**Calculated density of states near the Fermi level, defect formation energy, outward shift of the neighbours and maximum shift of a host atom of point defects in crystals that contain zirconium**

Calculated with PBEsol in Quantum ESPRESSO, the density of states near the Fermi level, defect formation energy, outward shift of the neighbours and maximum shift of a host atom of 8 point defects in crystals that contain zirconium are set out below.

```
crystal,crystal structure,defect,DOS within 0.4 eV of the Fermi level (states/eV per atom),defect formation energy (eV),mean outward shift of neighbours (Å),max. shift of a host atom (Å)
ZrHf3N4,Pm-3m,"N vacancy (next to 6 Hf), cell of 31 atoms",0.329,3.59,0.009,0.02
Zr2CN,R-3m,"N vacancy, cell of 27 atoms",0.238,3.18,0.071,0.07
Zr3CN,R3c,"C vacancy, cell of 29 atoms",0.643,1.67,0.047,0.08
Zr6CN5,P2/m,"Zr vacancy (site 1 of 4), cell of 23 atoms",0.235,3.76,0.102,0.10
ZrHfTi2N4,Pmmm,"Hf vacancy, cell of 31 atoms",0.386,4.13,0.019,0.12
ZrZn,CsCl type,"Zr vacancy, cell of 31 atoms",0.635,2.39,-0.129,0.13
ZrCo2Si2,I4/mmm,"Si vacancy, cell of 24 atoms",0.710,3.89,-0.142,0.19
Zr2Al4C5,R-3m,"C vacancy (next to 5 Al), cell of 32 atoms",0.086,0.22,0.095,0.48
```

Within this set of crystals, the outward shift of the neighbours cannot be read off from the maximum shift of a host atom. All defects are taken to be neutral, with energies referred to exchange of atoms with the pure elements.